Table of band gap on the k-point mesh and net spin moment per atom for crystals that contain oxygen

This table lists the band gap on the k-point mesh and net spin moment per atom of 13 crystals that contain oxygen, calculated with r2SCAN in VASP. For the structures, we relied on a prior relaxation with PBE+U. A gap below 0.1 eV counts as zero. No calculation is needed for the mean atomic mass, since the formula fixes it.

| crystal | structure | mean atomic mass (u) | gap on the k-point mesh (eV) | net moment per atom (μB) |
|---|---|---|---|---|
| CaFe3O4 | R-3c | 33.95 | 0.9 | 0.00 |
| Cs2MnAs2O7 | Cc | 48.55 | 2.0 | 0.00 |
| LiNiAsO4 | Pnma | 29.22 | 2.8 | 0.00 |
| CrCd2O4 | Pbam | 48.69 | 0.0 | 0.00 |
| LiVSeO4 | Pnma | 28.69 | 0.0 | 0.00 |
| Sr3Fe2Ge4O14 | C2 | 38.65 | 1.5 | 0.00 |
| Ba5V3Cr2O14 | P1 | 48.64 | 0.4 | 0.21 |
| Na2MnP2O8 | P4bm | 22.37 | 1.0 | 0.23 |
| MnAg3As2O8 | C2/c | 46.88 | 0.7 | 0.29 |
| Na2Ni2Si2O7 | Ama2 | 25.50 | 1.8 | 0.31 |
| Rb2FeSi2O6 | C222_1 | 34.45 | 1.0 | 0.36 |
| LuZn4FeO7 | P6_3/mmc | 46.49 | 0.3 | 0.38 |
| V2CrTl3O6 | C2/m | 71.92 | 0.0 | 0.56 |

Sorting by net spin moment per atom doesn't bring the band gap on the k-point mesh into any clear order here.